This record gives calculated ionisation energy, minimum direct gap and electron affinity for 16 films that contain sulfur. The calculations were run in VASP with r2SCAN. All calculations used structures previously relaxed at the PBE level.

```
crystal           crystal structure    film  ionisation energy (eV)  minimum direct gap (eV)  electron affinity (eV)
PtS(101)                   P4_2/mmc  18.3 Å                     5.7                    0.615                   5.053
Ge3TeSeS(010)                    Cm   6.0 Å                     5.2                    1.011                   4.435
Cd2HgSeS2(11-20)               P3m1   6.4 Å                     5.9                    1.635                   4.286
SiS2(110)                     I-42d  12.0 Å                     7.1                    2.825                   4.265
CdS(11-20)                 wurtzite  10.5 Å                     6.3                    2.111                   4.227
Cd3TeSeS(100)                  Imm2   8.9 Å                     5.7                    1.525                   4.166
PtTeS(11-20)                   P3m1   3.8 Å                     4.9                    0.969                   4.075
Cd3Se2S(100)                   Imm2   6.5 Å                     6.0                    1.924                   4.069
CuInS2(110)                   I-42d   3.9 Å                     5.5                    1.616                   3.931
BaSeS(010)                       Cc   4.9 Å                     5.5                    2.050                   3.484
Pb2TeS(11-20)                  R-3m   8.9 Å                     5.0                    1.558                   3.462
KSbS2(001)                     C2/c   5.9 Å                     5.1                    1.744                   3.336
Pb5TeS4(010)                   C2/m   8.6 Å                     4.9                    1.622                   3.326
Pb3Se2S(11-20)                P-3m1   4.3 Å                     5.0                    2.094                   3.099
KYS2(11-20)                    R-3m   8.1 Å                     4.9                    2.926                   1.991
Na2S(010)                      Pnma  10.8 Å                     4.3                    2.377                   1.911
```

- As a rule, where the electron affinity was larger, the ionisation energy was higher too.
- Against the tendency, Ge3TeSeS(010) shows a larger electron affinity than Cd3Se2S(100) (4.435 eV vs. 4.069 eV), while its ionisation energy is lower (5.2 eV vs. 6.0 eV).
- The ionisation energy ranged from 4.3 eV for Na2S(010) to 7.1 eV for SiS2(110).
- Similar electron affinity did not mean similar ionisation energy here: Cd2HgSeS2(11-20) and SiS2(110) had 4.286 eV and 4.265 eV, but 5.9 eV and 7.1 eV.